Calculated values of mean nearest-neighbour distance, density of states near the Fermi level and work function are reported here for 12 films with (110) faces. They were obtained with VASP 6.6.1 at the PBE level.

```
crystal         crystal structure                    film  mean nearest-neighbour distance (Å)  DOS within 0.2 eV of the Fermi level (states/eV per atom)  work function (eV)
AlBAs2(110)                  C2/m                  10.5 Å                                2.076                                                       0.33                 4.7
Al6Co(110)                   Immm                  11.3 Å                                2.626                                                       0.46                 4.2
Ga4Ni3(110)                  C2/m                  10.9 Å                                2.415                                                       0.51                 4.3
AlNiAg(110)                  I4mm                  10.6 Å                                2.497                                                       0.53                 4.6
Ga2Ni3Sb2(110)               C2/m                   3.6 Å                                2.369                                                       0.58                 4.4
Mg3ScCd2(110)                   –  8 Å, Sc at the surface                                3.000                                                       0.76                 3.4
Ni2AuSn(110)              Heusler                   6.6 Å                                2.636                                                       0.76                 4.8
TaNbTc2(110)                    –  9 Å, Ta at the surface                                2.676                                                       0.82                 4.6
K(110)                          –  11 Å, K at the surface                                4.539                                                       0.89                 2.4
YZr2Cu3(110)                    –  7 Å, Zr at the surface                                2.828                                                       1.26                 3.7
La2ZnAu(110)               P4/mmm                   5.4 Å                                3.049                                                       1.44                 2.8
Pd2Pt(110)                      –  8 Å, Pt at the surface                                2.688                                                       2.32                 5.4
```

The mean nearest-neighbour distance and the density of states near the Fermi level are positively correlated in this set, in that a larger mean nearest-neighbour distance usually goes together with a higher density of states near the Fermi level. A comparison of Al6Co(110) and Ga2Ni3Sb2(110) runs against this tendency. Al6Co(110) has the larger mean nearest-neighbour distance of the two (2.626 Å against 2.369 Å), while its density of states near the Fermi level (0.46 states/eV per atom) is lower than that of Ga2Ni3Sb2(110) (0.58 states/eV per atom). The same departure from the trend is seen for K(110) and Pd2Pt(110): the mean nearest-neighbour distance is larger for K(110) (4.539 Å) than for Pd2Pt(110) (2.688 Å), but the density of states near the Fermi level of K(110) (0.89 states/eV per atom) is lower than that of Pd2Pt(110) (2.32 states/eV per atom). Across the table, the mean nearest-neighbour distance is largest for K(110) (4.539 Å) and smallest for AlBAs2(110) (2.076 Å). With a mean nearest-neighbour distance of 2.676 Å for TaNbTc2(110) and 2.688 Å for Pd2Pt(110), the two crystals are almost equal in this respect, but the density of states near the Fermi level is 0.82 states/eV per atom for TaNbTc2(110) and 2.32 states/eV per atom for Pd2Pt(110).